The table lists 14 crystals that contain nitrogen with their c-axis product of resistivity and mean free path and Poisson's ratio. Every value comes from my PBEsol calculations in the unnamed code.

```
crystal	structure	c-axis product of resistivity and mean free path (×10⁻¹⁶ Ω m²)	Poisson's ratio
ZrMo2CN2	P3m1	20.7	0.3338
LuZrN2	R-3m	10.7	0.2023
Al3PN2	P3m1	49.4	0.3132
TiWN	P3m1	9.5	0.2781
Zr2HfCN2	I4/mmm	12.3	0.2170
Ti2CN	P4/mmm	8.9	0.2047
Ta2MoN3	P-6m2	16.2	0.2620
ScVN2	R-3m	17.2	0.2165
VWN	R3m	8.8	0.3570
Sc2N	I4_1/amd	13.1	0.2277
Ta3VN2	P3m1	11.0	0.2940
Ta2MoN3	P-6	14.1	0.3082
HfNbVN3	I4mm	164.1	0.3336
Zr2HfC2N	P3m1	23.8	0.1991
```

I get the highest Poisson's ratio for VWN (0.3570) and the lowest Poisson's ratio for Zr2HfC2N (0.1991). There is no pattern I can make out linking Poisson's ratio to c-axis product of resistivity and mean free path for these crystals. I find almost equal Poisson's ratios for ZrMo2CN2 and HfNbVN3, 0.3338 and 0.3336, yet the c-axis product of resistivity and mean free path is 20.7 ×10⁻¹⁶ Ω m² for one and 164.1 ×10⁻¹⁶ Ω m² for the other. Keep in mind that a calculation like this does not show whether each crystal can be made, and a few exist only on paper.